For 10 crystals of space group I-42m that contain sulfur we have calculated the elastic constant C33 and shear modulus with PBEsol, using the unnamed code, and the results are collected in the following table.

| crystal | C33 (GPa) | shear modulus (GPa) |
|---|---|---|
| KMg2InS4 | 24.3 | 11.84 |
| Ca2AlAgS4 | 64.0 | 4.95 |
| Mg2InAgS4 | 68.9 | 16.70 |
| Mg2GaAgS4 | 74.9 | 19.55 |
| Mg2AlAgS4 | 76.4 | 19.46 |
| ZnCu2PbS4 | 91.7 | 24.58 |
| TiCdCu2S4 | 100.3 | 18.43 |
| Cu2HgSiS4 | 105.4 | 30.44 |
| Cu2ZnSnS4 | 105.6 | 30.81 |
| Cu3PS4 | 123.5 | 37.40 |

On the whole, crystals with a higher shear modulus also tend to have a higher elastic constant C33, although the trend is not without exceptions. Mg2GaAgS4 is one case that doesn't fit. Its shear modulus of 19.55 GPa is higher than the 18.43 GPa of TiCdCu2S4. Its elastic constant C33 of 74.9 GPa is lower than the 100.3 GPa of TiCdCu2S4. For the 5 crystals that contain copper, the mean shear modulus is 28.33 GPa, and for all the others it is 14.50 GPa.